Using the unnamed code and r2SCAN, the transverse speed of sound and mean nearest-neighbour distance were calculated for 12 crystals of three elements, as listed in the table below.

```
crystal,structure,transverse speed of sound (km/s),mean nearest-neighbour distance (Å)
Y2InCu,P4/mmm,2.386,3.15
CdSn4Se5,I4/m,1.966,2.88
LiAgGe,P6_3/mmc,1.843,2.69
Al2CoAg,Heusler,2.683,2.60
TiNiGe,half-Heusler,3.747,2.43
Ga2CdS4,I-4,2.427,2.32
Li3VS4,P-43m,2.051,2.26
HfSO,P2_13,2.812,2.24
Sc3GaN4,Pmmm,5.421,2.20
Ti2Pb2O5,P4/mmm,2.629,2.13
ZrNbB4,P6/mmm,5.971,2.04
TiZnO3,Pna2_1,3.920,1.90
```

As a rule, the transverse speed of sound goes down as the mean nearest-neighbour distance goes up, though not in every case. Al2CoAg does not fit this tendency. Its mean nearest-neighbour distance is larger than that of Li3VS4 (2.60 Å against 2.26 Å), yet its transverse speed of sound is higher (2.683 km/s against 2.051 km/s). The same break in the trend shows up for TiNiGe and Ti2Pb2O5. Although TiNiGe has the larger mean nearest-neighbour distance of the two (2.43 Å versus 2.13 Å), its transverse speed of sound (3.747 km/s) is higher than that of Ti2Pb2O5 (2.629 km/s). With a mean nearest-neighbour distance of 2.24 Å, HfSO is very close to Sc3GaN4 at 2.20 Å. In transverse speed of sound, however, the two are well apart, at 2.812 km/s and 5.421 km/s. ZrNbB4 has the highest transverse speed of sound in the table, at 5.971 km/s, and LiAgGe the lowest, at 1.843 km/s.